## Crystals of space group Pm compared by density, volume per atom and formation energy

The table lists density, volume per atom and formation energy for 8 crystals of space group Pm, calculated with PBEsol in VASP 6.6.1. Mean atomic masses come from the chemical formulas, not from the calculations.

| crystal | density (g/cm³) | mean atomic mass (u) | volume per atom (Å³) | formation energy (eV/atom) |
|---|---|---|---|---|
| B6Sb2AsP3 | 4.746 | 39.7 | 13.884 | 0.0099 |
| Cd4Te3S | 6.059 | 108.1 | 29.615 | -0.3127 |
| HfSiC2 | 8.312 | 57.6 | 11.517 | -0.3159 |
| CoNi7Si3Ge | 8.039 | 52.2 | 10.787 | -0.5577 |
| HfVNiPt5Si8 | 10.459 | 93.0 | 14.768 | -0.5998 |
| Mg3ZnCd4Te5Se3 | 4.972 | 91.4 | 30.535 | -0.6231 |
| Zr7HfC2N6 | 8.003 | 57.8 | 11.997 | -1.7351 |
| Zr3Hf5C2N6 | 11.259 | 79.6 | 11.746 | -1.7542 |

No crystal in the table exceeds Mg3ZnCd4Te5Se3 in volume per atom (30.535 Å³), and none falls below CoNi7Si3Ge (10.787 Å³). In this table, a larger volume per atom usually comes with a higher mean atomic mass. The tendency fails for B6Sb2AsP3 compared with HfSiC2. Its volume per atom is larger (13.884 Å³ against 11.517 Å³), but its mean atomic mass is lower (39.7 u against 57.6 u). The 4 crystals that contain hafnium have a mean volume per atom of 12.507 Å³, the others one of 21.205 Å³.